The table below lists the density, volume per atom and formation energy of 6 crystals of space group Amm2, which I calculated with PBE+D3(BJ) in CP2K.

| crystal | density (g/cm³) | volume per atom (Å³) | formation energy (eV/atom) |
|---|---|---|---|
| GaIn3Sb4 | 5.5 | 33.79 | -0.054 |
| In4Sb3As | 5.5 | 33.74 | -0.078 |
| Ga2In2Sb3As | 5.5 | 30.56 | -0.089 |
| Ga4Sb3As | 5.4 | 27.66 | -0.149 |
| Al4Sb3As | 4.1 | 27.62 | -0.160 |
| B4Sb3As | 5.9 | 16.97 | 0.343 |

As a rule in this table, a higher density goes together with a higher formation energy.